This table holds calculated band gaps for 8 crystals that contain arsenic. The method was rVV10, and the program was Quantum ESPRESSO. Structures come from an earlier relaxation with r2SCAN. Mean atomic mass comes from the formula, not from the calculations.

| crystal | structure | band gap (eV) | mean atomic mass (u) |
|---|---|---|---|
| BSbAsP | R3m | 0.00 | 59.6 |
| ZnAg2HgAs2S6 | P1 | 1.43 | 68.7 |
| In4SbAsP2 | I-42m | 0.00 | 89.7 |
| Al4SbAsP2 | I-42m | 1.00 | 45.8 |
| Al5Ga3As8 | Cm | 0.95 | 59.0 |
| Ga3As2P | Imm2 | 0.74 | 65.0 |
| Ga2Sb3AsN4 | Imm2 | 0.00 | 63.6 |
| CdAg2HgAs2S6 | P1 | 1.32 | 72.6 |

Sorting by mean atomic mass does not sort the band gap in any clear way. Split the table by whether the crystals contain antimony. The 4 that do have a mean band gap of 0.25 eV. The others have 1.11 eV.